We calculated the minimum direct gaps of 7 crystals of space group I4_1/a with HSE06@PBE in GPAW and list the results below. All structures were first relaxed with r2SCAN and then used for these calculations. The mean atomic mass requires no calculation, since the formula alone fixes it.

| crystal | mean atomic mass (u) | minimum direct gap (eV) |
|---|---|---|
| Au2PbO4 | 95 | 2.17 |
| ZnAg2O4 | 49 | 2.25 |
| Li4PH | 10 | 2.42 |
| BaAu2O4 | 85 | 3.09 |
| CaAu2O4 | 71 | 3.21 |
| SrAu2O4 | 78 | 3.24 |
| AgReO4 | 60 | 3.92 |

- The smallest minimum direct gap, 2.17 eV, belongs to Au2PbO4, and the largest, 3.92 eV, to AgReO4.
- No consistent trend links the mean atomic mass to the minimum direct gap here.
- The minimum direct gap shows no steady trend down the group in CaAu2O4 3.21 eV, SrAu2O4 3.24 eV, BaAu2O4 3.09 eV.